**Calculated mean nearest-neighbour distance, density and band gap for crystals that contain rubidium**

The mean nearest-neighbour distance, density and band gap shown here for 7 crystals that contain rubidium were obtained by calculation, with PBEsol as the method and GPAW as the program. The mean atomic mass in the table is taken from the formula rather than from the calculations.

| crystal | mean nearest-neighbour distance (Å) | mean atomic mass (u) | density (g/cm³) | band gap (eV) |
|---|---|---|---|---|
| Rb2TiCu2S4 (P4_2/mcm) | 2.5392 | 52.7 | 3.923 | 1.6 |
| Rb2AgBiF6 (Fm-3m) | 2.4594 | 60.2 | 5.083 | 2.3 |
| Rb2Zn3GeAs4 (C222) | 2.7278 | 73.9 | 5.099 | 0.0 |
| RbK2Ti3P3Br6 (P-62m) | 2.6225 | 58.6 | 3.466 | 0.0 |
| RbCu3S2 (C2/m) | 2.4304 | 56.7 | 5.210 | 0.4 |
| CsRb3 (Fm-3m) | 4.8880 | 97.3 | 1.798 | 0.0 |
| CsRb3H4 (Pm-3m) | 3.0065 | 49.2 | 3.004 | 2.2 |

As a rule, though not a strict one, the crystals with a higher density are those with a smaller mean nearest-neighbour distance. The tendency does not always hold. For Rb2Zn3GeAs4 the density is 5.099 g/cm³, for Rb2TiCu2S4 it is 3.923 g/cm³. The mean nearest-neighbour distance of Rb2Zn3GeAs4 is 2.7278 Å, which is larger than the 2.5392 Å of Rb2TiCu2S4. Of all the crystals listed, CsRb3 has the largest mean nearest-neighbour distance (4.8880 Å) and RbCu3S2 the smallest (2.4304 Å).